## Calculated maximum atomic spin moment, energy above the bulk and mean nearest-neighbour distance for sheets that contain cobalt

Listed are 8 sheets that contain cobalt. For each, maximum atomic spin moment, energy above the bulk and mean nearest-neighbour distance were calculated with rev-vdW-DF2, using VASP 6.6.1.

| crystal | form | max. spin moment of an atom (μB) | energy above the bulk (J/m²) | mean nearest-neighbour distance (Å) |
|---|---|---|---|---|
| CoAs2PCl2 | single layer | 1.49 | 0.216 | 2.228 |
| CoCl2 | 3 layers | 2.48 | 0.244 | 2.415 |
| CoNiI4 | single layer | 1.15 | 0.269 | 2.656 |
| CoI2 | 2 layers | 0.90 | 0.298 | 2.649 |
| FeCoP2S6 | single layer | 3.07 | 0.320 | 2.111 |
| CoO2 | 3 layers | 0.63 | 0.381 | 1.867 |
| CoSb2Te4 | single layer | 0.83 | 0.389 | 2.837 |
| CoMoSe2S2 | single layer | 0.68 | 0.437 | 2.342 |

Maximum atomic spin moment and energy above the bulk tend to move in opposite directions across the table. One exception: maximum atomic spin moment is 3.07 μB for FeCoP2S6 and 1.49 μB for CoAs2PCl2, while energy above the bulk is 0.320 J/m² for FeCoP2S6 and 0.216 J/m² for CoAs2PCl2, so the energy above the bulk of FeCoP2S6 is higher despite its larger maximum atomic spin moment. Maximum atomic spin moment ranges from 0.63 μB for CoO2 to 3.07 μB for FeCoP2S6.